# A comparison of electron affinity, ionisation energy and band gap in films with (11-20) faces

The 13 films with (11-20) faces considered here were each calculated with PBE, using Quantum ESPRESSO, and their electron affinity, ionisation energy and band gap are collected in the table.

```
crystal              crystal structure                     film  electron affinity (eV)  ionisation energy (eV)  band gap (eV)
LaCuNCl(11-20)                     R3m                    8.0 Å                     1.8                   3.540          1.708
SrAuBi(11-20)                 P6_3/mmc                    4.9 Å                     3.1                   3.865          0.731
SiSn(11-20)                       P3m1          8.5 Å, H-capped                     3.7                   4.562          0.905
Al5Ga5Sb4As6(11-20)                  –  10 Å, Sb at the surface                     4.2                   4.597          0.397
Al4C3(11-20)                      R-3m                    6.7 Å                     3.3                   4.737          1.451
In2SbAs(11-20)                    P3m1                    9.0 Å                     4.0                   4.896          0.873
SnC(11-20)                    wurtzite          5.4 Å, H-capped                     2.1                   5.015          2.948
AlGaSbP(11-20)                       –   8 Å, Sb at the surface                     3.9                   5.069          1.188
Ga4CdAs4Se(11-20)                  R3m                    8.2 Å                     4.0                   5.104          1.129
Al2Ga2InAs5(11-20)                 R3m                    8.2 Å                     4.0                   5.110          1.138
CsKBr2(11-20)                     R-3m                    9.9 Å                     1.7                   5.454          3.787
Mg2BeCd2Te5(11-20)                 R3m                    6.8 Å                     3.6                   5.482          1.856
ZnS(11-20)                      P6_3mc                    5.8 Å                     3.6                   6.193          2.628
```

Al5Ga5Sb4As6(11-20) shows the largest electron affinity in the set, 4.2 eV, while the smallest electron affinity, 1.7 eV, is found for CsKBr2(11-20). Crystals with a larger band gap tend to have a smaller electron affinity, although the trend is not without exceptions.

One departure from the trend concerns AlGaSbP(11-20) and SrAuBi(11-20). With 1.188 eV against 0.731 eV, AlGaSbP(11-20) has the larger band gap, but its electron affinity (3.9 eV) is larger than that of SrAuBi(11-20) (3.1 eV). Of the crystals in the table, 4 contain arsenic. Their electron affinity averages 4.0 eV, against 3.0 eV for the others.